Minimum direct gap, ionisation energy and surface energy of films that contain oxygen

The minimum direct gap, ionisation energy and surface energy in this table come from PBE calculations in CP2K and cover 10 films that contain oxygen.

```
crystal         crystal structure    film  minimum direct gap (eV)  ionisation energy (eV)  surface energy (J/m²)
ScPO4(100)                    I-4   5.7 Å                     4.68                    7.89                   0.33
HfO2(100)                P4_2/mnm   4.9 Å                     4.38                    7.71                   1.16
Sc2O3(0001)                  R-3c   9.4 Å                     4.19                    8.06                   1.22
SiO2(0001)                 P3_221  10.9 Å                     4.02                    8.55                   2.18
ZrGeO4(100)                 I-4m2   3.9 Å                     3.26                    7.68                   0.67
TaBiO4(110)              I4_1/amd   5.3 Å                     3.06                    7.53                   0.53
TeO2(001)              P2_12_12_1   8.8 Å                     2.93                    6.84                   0.48
SrCaTi2O6(100)              I-42m   8.2 Å                     2.40                    6.18                   0.93
TaVO5(010)                 P2_1/m   7.5 Å                     1.76                    6.76                   0.50
InCu3O2(0001)                R-3m   6.5 Å                     0.98                    4.72                   0.08
```

Of all entries, SiO2(0001) has the highest ionisation energy, at 8.55 eV, and InCu3O2(0001) has the lowest, at 4.72 eV. As a rule, the higher the ionisation energy, the larger the minimum direct gap, although the trend is not strict. One exception is SiO2(0001): its ionisation energy is higher than that of ScPO4(100) (8.55 eV against 7.89 eV), yet its minimum direct gap is smaller (4.02 eV against 4.68 eV).